We now look at 7 crystals of space group R-3m that contain arsenic. Their minimum optical phonon frequency, minimum direct gap and mean nearest-neighbour distance, as given below, come from r2SCAN calculations carried out in VASP 6.6.1.

| crystal | min. optical phonon at Γ (cm⁻¹) | minimum direct gap (eV) | mean nearest-neighbour distance (Å) |
|---|---|---|---|
| K4HgAs2 | 36.4 | 1.1 | 3.00 |
| K4CdAs2 | 36.5 | 1.1 | 3.00 |
| SrAs2C | 78.0 | 1.0 | 2.12 |
| TlAsS2 | -93.4 | 0.7 | 2.74 |
| CsAsF6 | 46.0 | 6.6 | 1.93 |
| BAs | 130.1 | 2.3 | 1.91 |
| GaAs | 52.3 | 0.8 | 2.46 |

There is a general tendency for the mean nearest-neighbour distance to be smaller in crystals whose minimum optical phonon frequency is higher. Compare K4CdAs2 with TlAsS2. Although the minimum optical phonon frequency of K4CdAs2 (36.5 cm⁻¹) is higher than that of TlAsS2 (-93.4 cm⁻¹), the mean nearest-neighbour distance of K4CdAs2 (3.00 Å) is larger than that of TlAsS2 (2.74 Å). Some of the phonon frequencies in the table are listed as negative numbers. By convention, these are imaginary frequencies, and their presence means the structure is not stable as it stands.